The table lists volume per atom and formation energy for 14 crystals of space group P-62m, calculated with PBEsol in the unnamed code. Mean atomic masses are derived from the formulas, not from the calculations.

| crystal | mean atomic mass (u) | volume per atom (Å³) | formation energy (eV/atom) |
|---|---|---|---|
| Cs5AgTe3 | 128.36 | 52.331 | −0.8095 |
| CoSb6Te2 | 116.08 | 25.611 | 0.1323 |
| YAgSn | 105.16 | 22.715 | −0.6670 |
| Hf5TiTe6 | 142.16 | 22.357 | −0.7378 |
| GdMgGa | 83.76 | 22.346 | −0.5092 |
| Hf3P2S3 | 86.70 | 18.745 | −1.2004 |
| ZrTi5 | 55.09 | 17.697 | 0.0249 |
| Zr3Al3PdRh2 | 74.10 | 16.979 | −0.8483 |
| Zn6SeS5 | 52.63 | 16.429 | −0.5089 |
| ZrRuSi | 73.46 | 15.578 | −0.9877 |
| ScCuSi | 45.53 | 15.065 | −0.7258 |
| Pd2Ge | 95.16 | 14.700 | −0.5829 |
| TaFeGe | 103.14 | 13.708 | −0.3688 |
| HfNb2Mo3N6 | 61.35 | 10.411 | −0.9594 |

Within this set, volume per atom does not follow formation energy in any clear way. Averaged over the 3 entries that contain hafnium, the formation energy is −0.9659 eV/atom, compared with −0.5319 eV/atom for the rest. The highest formation energy in the table belongs to CoSb6Te2 (0.1323 eV/atom), the lowest to Hf3P2S3 (−1.2004 eV/atom).